Point defects in crystals that contain silicon compared by maximum gap near the Fermi level and maximum atomic spin moment

Using SIESTA at the LDA level, we have calculated the maximum gap near the Fermi level and maximum atomic spin moment of 9 point defects in crystals that contain silicon, and the table below sets them side by side. All crystal structures had first been relaxed with PBE, and the calculations were then carried out on those structures.

| crystal | crystal structure | defect | max. gap near the Fermi level (eV) | max. spin moment of an atom (μB) |
|---|---|---|---|---|
| SnSiO4 | Cmmm | 12.5% N, +3% biaxial strain in the (010) plane | 0.31 | 0.73 |
| ZnSiN2 | P3m1 | Sb-doped, +1.2% biaxial strain in the (0001) plane, cell of 36 atoms | 0.83 | 0.19 |
| Si2PbN4 | I-42d | Al-doped, cell of 28 atoms | 1.03 | 0.07 |
| SiGeO4 | P2_1 | Si vacancy, cell of 23 atoms | 2.06 | 0.90 |
| Si5GeN8 | I-4 | Al-doped, cell of 28 atoms | 2.98 | 0.09 |
| Si3N4 | P31c | C-doped, cell of 28 atoms | 3.38 | 0.53 |
| ZrHfSi2O8 | I-4m2 | B-doped, cell of 48 atoms | 4.15 | 0.19 |
| Mg2SiO4 | spinel | Al-doped, cell of 56 atoms | 4.56 | 0.08 |
| SiO2 | Imma | Si vacancy, cell of 35 atoms | 4.93 | 0.85 |

The maximum gap near the Fermi level is largest for the Si vacancy in SiO2, where it reaches 4.93 eV, and smallest for SnSiO4 with 12.5% N, where it comes to 0.31 eV. In this table, the maximum gap near the Fermi level and the maximum atomic spin moment show no clear relation to each other.